Table of maximum atomic spin moment and gap between filled and empty levels for point defects in crystals that contain nitrogen

VASP calculations at the PBEsol level provide the maximum atomic spin moment and gap between filled and empty levels listed here for 7 point defects in crystals that contain nitrogen.

```
crystal	crystal structure	defect	max. spin moment of an atom (μB)	gap between filled and empty levels (eV)
Mg3ZnSi4N8	P1	6.25% O	0.2	0.000
ScAlN2	P3m1	O-doped, cell of 36 atoms	0.1	0.000
AlAsN2O	Cc	Cd-doped, cell of 30 atoms	0.2	0.037
ScInN2	P3m1	In vacancy, −2% biaxial strain in the (0001) plane, cell of 35 atoms	0.4	0.151
TiSiN2O	Cc	25% Cl	0.4	0.206
GeN2	Pa-3	O-doped, cell of 24 atoms	0.5	0.507
Ga3AlN4	Cm	Fe-doped, cell of 32 atoms	3.7	0.566
```

Crystals with a larger maximum atomic spin moment mostly have a larger gap between filled and empty levels as well.